Calculated values of defect formation energy and maximum shift of a host atom for niobium interstitials

For 10 niobium interstitials, the defect formation energy and maximum shift of a host atom were calculated with PET-OMat-S using UPET, and the results are given in the table.

| crystal | crystal structure | defect | defect formation energy (eV) | max. shift of a host atom (Å) |
|---|---|---|---|---|
| Nb | I4/mmm | Nb interstitial, +1.5% biaxial strain in the (001) plane, cell of 33 atoms | 5.3 | 1.179 |
| NbSi3C4 | P3m1 | Nb interstitial, cell of 33 atoms | 4.6 | 1.437 |
| TaNb3C4 | P-6m2 | Nb interstitial, cell of 33 atoms | 3.5 | 0.192 |
| Na2TaNbO6 | C2 | Nb interstitial, cell of 31 atoms | 3.5 | 2.699 |
| Ti3NbAl2C2 | P3m1 | Nb interstitial, cell of 33 atoms | 3.3 | 3.387 |
| LaNbO4 | I4_1/a | Nb interstitial, cell of 25 atoms | 2.9 | 0.303 |
| NbAs2 | C2/m | Nb interstitial, cell of 37 atoms | 2.9 | 0.421 |
| Nb5Se4 | I4/m | Nb interstitial, cell of 28 atoms | 2.6 | 0.294 |
| Nb2AlC | P6_3/mmc | Nb interstitial, cell of 33 atoms | 2.5 | 1.772 |
| NbSiC2 | P6_3mc | Nb interstitial, cell of 33 atoms | 2.2 | 1.585 |

Values of the maximum shift of a host atom range from 0.192 Å for the Nb interstitial in TaNb3C4 to 3.387 Å for the Nb interstitial in Ti3NbAl2C2. The maximum shift of a host atom and the defect formation energy do not appear to be related in any systematic way here. The defect energies are stated for neutral defects, with atoms exchanged with the pure elements.